Summary of outward shift of the neighbours, maximum shift of a host atom and defect formation energy across point defects in crystals that contain tantalum

You'll find 18 point defects in crystals that contain tantalum listed below together with their outward shift of the neighbours, maximum shift of a host atom and defect formation energy, each calculated with PET-OMAD-S using UPET.

```
crystal,crystal structure,defect,mean outward shift of neighbours (Å),max. shift of a host atom (Å),defect formation energy (eV)
HfTa2NbC4,P2/m,"Ta vacancy (site 2 of 2), cell of 31 atoms",0.021,0.1,5.644
Hf2Ta3C5,R-3m,"Ta vacancy (site 2 of 2), cell of 29 atoms",0.024,0.1,4.994
Ta3NbC4,R-3m,"Ta vacancy (site 1 of 2), cell of 31 atoms",0.023,0.1,4.518
Ta6GeSn,Pm-3,"Ge vacancy, cell of 31 atoms",0.007,0.0,4.450
Ta3WMo3,R3m,"Ta vacancy (site 3 of 3), cell of 27 atoms",-0.018,0.1,4.364
TaN,WC type,"N vacancy, cell of 35 atoms",0.001,0.0,4.177
Ta2Nb3N5,P-6m2,"N vacancy (site 1 of 3), cell of 39 atoms",0.007,0.0,4.015
TiTaSi4,Amm2,"Ti vacancy, cell of 29 atoms",-0.094,0.2,2.554
TaNbWP3,P3m1,"W vacancy, cell of 23 atoms",-0.053,0.1,2.126
TaNbTe8,P422,"Nb vacancy, cell of 39 atoms",-0.170,0.3,2.123
TaSe2,–,"Se vacancy, sheet, cell of 35 atoms",0.401,0.5,1.941
TaV2MoC4,C2/m,"Mo-on-V antisite, cell of 32 atoms",0.054,0.1,1.164
ScTaC2,P6_3/mmc,"Sc-on-Ta antisite, cell of 32 atoms",0.071,0.4,0.811
Ta7NbC8,C2/m,"C vacancy (site 1 of 4), cell of 31 atoms",0.067,0.1,0.243
Ta6Nb,R-3,"Ta-on-Nb antisite, cell of 35 atoms",0.011,0.0,-0.005
TaSiC2,R3m,"Si-on-Ta antisite, cell of 28 atoms",-0.139,0.2,-0.006
TiTaAl6,Cmmm,"Ti-on-Ta antisite, cell of 32 atoms",-0.010,0.0,-0.363
HfTaN2,P-6m2,"Hf-on-Ta antisite, cell of 36 atoms",0.035,0.0,-1.238
```

I can't see any clear relation between outward shift of the neighbours and defect formation energy in this table. The defects are all neutral, and their energies refer to atoms exchanged with the pure elements.